Band gap, density and mean nearest-neighbour distance computed for a set of crystals of four elements

For 12 crystals of four elements, the band gap, density and mean nearest-neighbour distance were calculated with r2SCAN+rVV10 using the unnamed plane-wave code, and the results are given below. The mean atomic mass required no calculation. It was determined from the formula of each crystal.

| crystal | structure | band gap (eV) | density (g/cm³) | mean atomic mass (u) | mean nearest-neighbour distance (Å) |
|---|---|---|---|---|---|
| ZrTiN2Cl2 | Pmm2 | 1.3 | 3.63 | 39.7 | 2.21 |
| AlCu2BS4 | I-4 | 2.1 | 3.80 | 36.6 | 2.07 |
| BaSrNi2S6 | P-3m1 | 0.0 | 4.31 | 53.5 | 2.46 |
| ScPbAsI2 | P-6m2 | 1.2 | 4.68 | 116.2 | 2.98 |
| SrPdS2O | Cmcm | 0.0 | 4.96 | 54.8 | 2.24 |
| MgZnCd2O4 | Amm2 | 0.9 | 5.46 | 47.3 | 2.01 |
| Ga3InSb3As | Amm2 | 0.0 | 5.56 | 95.5 | 2.61 |
| MoSnSe2S2 | P3m1 | 0.0 | 5.60 | 72.8 | 2.56 |
| SiGe2SnO8 | Cmm2 | 2.7 | 6.11 | 35.0 | 1.84 |
| Ga5SbTe7Se2 | P3m1 | 0.0 | 6.30 | 101.4 | 2.76 |
| SrBiSbO6 | P312 | 2.3 | 6.30 | 57.2 | 2.07 |
| MgMoPb2O6 | I4/m | 1.7 | 8.41 | 63.1 | 2.07 |

As a tendency, the mean atomic mass was higher for crystals with a larger mean nearest-neighbour distance. BaSrNi2S6 and MgMoPb2O6 did not follow this tendency. BaSrNi2S6 had the larger mean nearest-neighbour distance of the two (2.46 Å against 2.07 Å), but its mean atomic mass of 53.5 u was lower than the 63.1 u of MgMoPb2O6.